### How crystals with the rock-salt structure compare in band gap, density and mean nearest-neighbour distance

For 13 crystals with the rock-salt structure, we calculate the band gap, density and mean nearest-neighbour distance with LAK, running the calculations in VASP 6.6.1, and collect the results in the table below. The mean atomic mass does not come from the calculations. It follows directly from the chemical formula.

```
crystal	band gap (eV)	density (g/cm³)	mean nearest-neighbour distance (Å)	mean atomic mass (u)
LaP	0.41	4.9	3.0635	84.9
MoC	0.00	8.5	2.1971	54.0
AgCl	1.76	5.2	2.8396	71.7
ZnS	0.50	4.8	2.5608	48.7
RbCl	5.45	2.8	3.2807	60.5
KBr	5.06	2.8	3.2777	59.5
LaN	0.52	6.6	2.6759	76.5
ScP	0.00	3.3	2.6813	38.0
KCl	5.81	2.0	3.1155	37.3
YS	0.00	4.6	2.7919	60.5
GdN	0.00	9.0	2.5120	85.6
YN	0.82	5.7	2.4692	51.5
CsCl	5.27	3.3	3.4817	84.2
```

The series KCl 5.81 eV, RbCl 5.45 eV, CsCl 5.27 eV changes a single element down its group, and the band gap decreases throughout. Where the band gap is larger, the mean nearest-neighbour distance tends to be larger too. Compare YN with YS. The band gap is larger for YN, 0.82 eV against 0.00 eV, and still the mean nearest-neighbour distance of YN is smaller: 2.4692 Å against 2.7919 Å. Split the table in two: 4 crystals contain chlorine and average a band gap of 4.57 eV, and the remaining ones average 0.81 eV.